## Crystals of space group Pc: computed Young's modulus, mean nearest-neighbour distance and bulk modulus

This table holds 11 crystals of space group Pc. Its columns give the Young's modulus, mean nearest-neighbour distance and bulk modulus. All values came from PET-MAD-S 1.6 calculations in UPET.

```
crystal    Young's modulus (GPa)  mean nearest-neighbour distance (Å)  bulk modulus (GPa)
HfNbO4                    249.26                                2.060              222.92
GeSeS                      36.93                                2.278               22.56
Cu3AsSe4                   37.22                                2.377               42.74
WSnO5                     121.21                                1.869               92.86
HfWSe4                     96.47                                2.576               95.03
CdPdP4                     82.91                                2.291               76.09
AlGaPN                    162.19                                2.039              114.49
Mg2SiSnN4                 211.55                                1.905              147.92
Zn2SiGeN4                 281.25                                1.830              190.46
HfTiS4                    118.69                                2.446              100.52
TaNbAs2                   230.29                                2.617              157.34
```

The bulk modulus was highest for HfNbO4 (222.92 GPa) and lowest for GeSeS (22.56 GPa). Bulk modulus and Young's modulus tended to rise together. A higher bulk modulus usually came with a higher Young's modulus. The tendency failed for HfNbO4 and Zn2SiGeN4. HfNbO4 had a higher bulk modulus (222.92 GPa against 190.46 GPa). But its Young's modulus of 249.26 GPa was lower than the 281.25 GPa of Zn2SiGeN4. The mean bulk modulus was 53.44 GPa for the 3 crystals that contain selenium. It was 137.82 GPa for all other crystals.